# Table of maximum shift of a host atom and defect formation energy for point defects in crystals that contain nitrogen

The table lists the maximum shift of a host atom and defect formation energy of 11 point defects in crystals that contain nitrogen, calculated with MACE-MPA-0 in MACE.

| crystal | crystal structure | defect | max. shift of a host atom (Å) | defect formation energy (eV) |
|---|---|---|---|---|
| HfNbN2 | P-3m1 | N vacancy (next to 6 Hf), cell of 31 atoms | 0.03 | 2.99 |
| MgZnSi2N4 | P2_1 | Mg-on-Zn antisite, cell of 32 atoms | 0.04 | -1.58 |
| NbN | WC type | B interstitial, −0.8% biaxial strain in the (0001) plane, cell of 37 atoms | 0.09 | 3.13 |
| ScAlN2 | P4/mmm | Sc-on-Al antisite, cell of 32 atoms | 0.09 | -2.27 |
| NbMoN2 | P6_3/mmc | H interstitial, cell of 33 atoms | 0.09 | 1.32 |
| Sc3AlN4 | R-3m | Sc vacancy (site 1 of 2), cell of 31 atoms | 0.11 | 8.15 |
| ZrHfCN | R3m | Hf vacancy, cell of 27 atoms | 0.15 | 5.43 |
| La3Al3N2O6 | Cm | La vacancy (next to 1 N and 3 O), cell of 27 atoms | 0.32 | 8.21 |
| Hf3N4 | I-43d | Cu interstitial, cell of 29 atoms | 0.48 | 1.54 |
| Li14P2N6O3 | P-3 | O interstitial, cell of 26 atoms | 0.54 | -0.36 |
| In3SbAsN | P3m1 | N vacancy, cell of 23 atoms | 0.86 | -1.07 |

Sorting by defect formation energy leaves the maximum shift of a host atom without any clear pattern. Of all entries, the N vacancy in In3SbAsN has the largest maximum shift of a host atom (0.86 Å) and the N vacancy in HfNbN2 the smallest (0.03 Å).